# Point defects in crystals that contain osmium: defect formation energy and density of states near the Fermi level

Listed below are 10 point defects in crystals that contain osmium with their defect formation energy and density of states near the Fermi level. The values were calculated in VASP at the r2SCAN level.

| crystal | crystal structure | defect | defect formation energy (eV) | DOS within 0.4 eV of the Fermi level (states/eV per atom) |
|---|---|---|---|---|
| LaOs4As12 | Im-3 | As-on-Os antisite, cell of 34 atoms | 2.35 | 0.17 |
| OsB2 | Pmmn | B vacancy, cell of 23 atoms | 0.95 | 0.17 |
| OsSe2 | Pa-3 | Se vacancy, cell of 23 atoms | 3.92 | 0.18 |
| ThOsSi3 | I4mm | Si vacancy (5-fold site), cell of 24 atoms | 1.86 | 0.31 |
| TiOsP | P-62m | P vacancy (next to 3 Os and 6 Ti), cell of 26 atoms | 3.63 | 0.44 |
| Cd3Os4Si3 | C2/m | Cd-on-Os antisite (next to 5 Cd, 4 Os and 4 Si), cell of 30 atoms | -0.06 | 0.47 |
| Os | hcp | H interstitial, cell of 37 atoms | 0.92 | 0.55 |
| OsO2 | rutile | Os vacancy, cell of 23 atoms | -1.07 | 0.56 |
| OsMo3 | Pm-3n | Os-on-Mo antisite, cell of 32 atoms | 0.30 | 0.91 |
| Pt4Os | R-3m | Pt vacancy (next to 12 Pt), cell of 34 atoms | 0.87 | 1.09 |

In most cases, a higher defect formation energy went with a lower density of states near the Fermi level. One counterexample was the P vacancy in TiOsP, whose defect formation energy of 3.63 eV was higher than that of the B vacancy in OsB2, at 0.95 eV. Its density of states near the Fermi level, 0.44 states/eV per atom, was nevertheless higher than the 0.17 states/eV per atom found for the B vacancy in OsB2. The values for the Pt vacancy in Pt4Os and the Cd-on-Os antisite in Cd3Os4Si3 did not follow the tendency either. The defect formation energy was 0.87 eV for the Pt vacancy in Pt4Os and -0.06 eV for the Cd-on-Os antisite in Cd3Os4Si3, so it was higher for the Pt vacancy in Pt4Os, and yet the density of states near the Fermi level of the Pt vacancy in Pt4Os, at 1.09 states/eV per atom, was higher than the 0.47 states/eV per atom of the Cd-on-Os antisite in Cd3Os4Si3.